## Films that contain chlorine and their mean nearest-neighbour distance, band gap, electron affinity and surface energy

This table covers 9 films that contain chlorine. It gives their mean nearest-neighbour distance, band gap, electron affinity and surface energy, calculated with r2SCAN. The program was the unnamed code.

```
crystal,crystal structure,film,mean nearest-neighbour distance (Å),band gap (eV),electron affinity (eV),surface energy (J/m²)
Cs2SnCl6(111),Fm-3m,18.6 Å,2.7241,3.3,3.8,0.084
Li2ClF(11-20),P3m1,7.1 Å,1.9261,6.4,1.2,0.068
CaClF(11-20),P6_3/mmc,3.9 Å,2.3754,6.2,2.2,0.425
LiCuBrCl(11-20),P3m1,3.9 Å,2.2858,2.9,2.3,0.149
Ca2BrCl3(11-20),P-6m2,7.1 Å,2.6591,4.8,1.8,0.145
BaCl2(10-10),P-62m,13.8 Å,3.0814,5.3,1.9,0.312
CuCl(110),zinc blende,5.6 Å,2.2512,1.8,3.7,0.026
RbCl(001),rock salt,10.0 Å,3.2838,5.5,0.8,0.131
Na4MgTe2Cl2(100),I4/mmm,5.9 Å,2.7462,2.7,2.2,0.122
```

Li2ClF(11-20) has the largest band gap in the table, 6.4 eV. CuCl(110) has the smallest band gap, 1.8 eV. The band gap and the electron affinity tend to move in opposite directions. A larger band gap usually comes with a smaller electron affinity. Not every pair fits. For CaClF(11-20) the band gap is 6.2 eV and the electron affinity is 2.2 eV. For Ca2BrCl3(11-20) they are 4.8 eV and 1.8 eV. The electron affinity of CaClF(11-20) is larger, although its band gap is larger. Cs2SnCl6(111) and Na4MgTe2Cl2(100) form a further exception. With 3.3 eV, Cs2SnCl6(111) has a larger band gap than Na4MgTe2Cl2(100) with 2.7 eV. But the electron affinity of Cs2SnCl6(111) is larger: 3.8 eV for Cs2SnCl6(111), 2.2 eV for Na4MgTe2Cl2(100).